### Mean nearest-neighbour distance, shear modulus, Poisson's ratio and transverse speed of sound in crystals that contain silicon

This table covers 10 crystals that contain silicon. Its columns give the mean nearest-neighbour distance, shear modulus, Poisson's ratio and transverse speed of sound. The numbers come from MACE-MPA-0 calculations run in MACE.

```json
[
  {"crystal": "MoSiGe", "structure": "C2/m", "mean nearest-neighbour distance (Å)": 2.6147, "shear modulus (GPa)": 148, "Poisson's ratio": 0.1897, "transverse speed of sound (km/s)": 4.4},
  {"crystal": "ZrTiV4Si12", "structure": "P2", "mean nearest-neighbour distance (Å)": 2.4961, "shear modulus (GPa)": 125, "Poisson's ratio": 0.2173, "transverse speed of sound (km/s)": 5.2},
  {"crystal": "NdMn6Si5Ge", "structure": "P6mm", "mean nearest-neighbour distance (Å)": 2.4945, "shear modulus (GPa)": 75, "Poisson's ratio": 0.2358, "transverse speed of sound (km/s)": 3.4},
  {"crystal": "NiPdSi2", "structure": "P2_1/m", "mean nearest-neighbour distance (Å)": 2.3443, "shear modulus (GPa)": 66, "Poisson's ratio": 0.3160, "transverse speed of sound (km/s)": 3.1},
  {"crystal": "TiCoSi2Ge2", "structure": "R3m", "mean nearest-neighbour distance (Å)": 2.4013, "shear modulus (GPa)": 57, "Poisson's ratio": 0.2883, "transverse speed of sound (km/s)": 3.2},
  {"crystal": "HfTi2IrSi4", "structure": "Pm", "mean nearest-neighbour distance (Å)": 2.4860, "shear modulus (GPa)": 55, "Poisson's ratio": 0.3195, "transverse speed of sound (km/s)": 2.6},
  {"crystal": "Al4CoNi3Si4", "structure": "P2_1/m", "mean nearest-neighbour distance (Å)": 2.3355, "shear modulus (GPa)": 50, "Poisson's ratio": 0.3337, "transverse speed of sound (km/s)": 3.3},
  {"crystal": "YbScSi2", "structure": "Amm2", "mean nearest-neighbour distance (Å)": 2.6594, "shear modulus (GPa)": 50, "Poisson's ratio": 0.2233, "transverse speed of sound (km/s)": 3.0},
  {"crystal": "ZnBeSi2As4", "structure": "I-42m", "mean nearest-neighbour distance (Å)": 2.3167, "shear modulus (GPa)": 37, "Poisson's ratio": 0.2906, "transverse speed of sound (km/s)": 2.9},
  {"crystal": "SiGeSnO6", "structure": "P1", "mean nearest-neighbour distance (Å)": 1.7134, "shear modulus (GPa)": 22, "Poisson's ratio": 0.2092, "transverse speed of sound (km/s)": 2.4}
]
```

Now compare the shear modulus with the mean nearest-neighbour distance. Crystals with a higher shear modulus mostly have a larger mean nearest-neighbour distance as well. This is a tendency, not a strict rule. Take NiPdSi2 and YbScSi2 as a counterexample. Their shear modulus values are 66 GPa and 50 GPa. Their mean nearest-neighbour distance values are 2.3443 Å and 2.6594 Å. So NiPdSi2 has the higher shear modulus, but its mean nearest-neighbour distance is smaller. The mean nearest-neighbour distance is largest for YbScSi2. Its value is 2.6594 Å. The mean nearest-neighbour distance is smallest for SiGeSnO6. Its value is 1.7134 Å.